14 films that contain carbon. Columns: mean nearest-neighbour distance, surface energy and density of states near the Fermi level. Values calculated with PBEsol, run in GPAW 26.7.0.

| crystal | crystal structure | film | mean nearest-neighbour distance (Å) | surface energy (J/m²) | DOS within 0.2 eV of the Fermi level (states/eV per atom) |
|---|---|---|---|---|---|
| MoC(11-20) | WC type | 10.1 Å | 2.1226 | 3.76 | 0.4 |
| SiGeC(010) | Imm2 | 6.8 Å | 2.0034 | 1.51 | 0.2 |
| Si2GeC(100) | P-4m2 | 5.2 Å | 2.0656 | 1.22 | 0.4 |
| Ba2Ag2CS(11-20) | P-6m2 | 4.3 Å | 2.3435 | 0.46 | 0.7 |
| WMoC2(11-20) | P-6m2 | 5.8 Å | 2.0829 | 3.96 | 0.6 |
| SiGe2C(100) | Pmn2_1 | 9.3 Å | 2.0366 | 1.40 | 0.3 |
| Y2C(10-11) | R-3m | 12.2 Å | 2.3851 | 1.27 | 1.0 |
| Ti2SiC(100) | Imm2 | 5.9 Å | 2.0795 | 2.25 | 0.9 |
| Co2C(001) | Pnnm | 5.7 Å | 1.8418 | 3.07 | 1.3 |
| Hf2TaC3(001) | I4/mmm | 13.6 Å | 2.2075 | 1.90 | 0.2 |
| TaC(001) | rock salt | 6.7 Å | 2.1522 | 1.84 | 0.3 |
| Ta2NbV2C5(001) | Immm | 23.0 Å | 2.1384 | 3.79 | 0.5 |
| TaWC2(010) | C2/m | 4.7 Å | 2.1234 | 3.20 | 0.5 |
| Ta4WC5(010) | Immm | 6.6 Å | 2.1349 | 1.78 | 0.5 |

3 crystals contain germanium. Their mean density of states near the Fermi level is 0.3 states/eV per atom, against 0.6 states/eV per atom for the rest. Checked surface energy against density of states near the Fermi level: no clear connection in these data.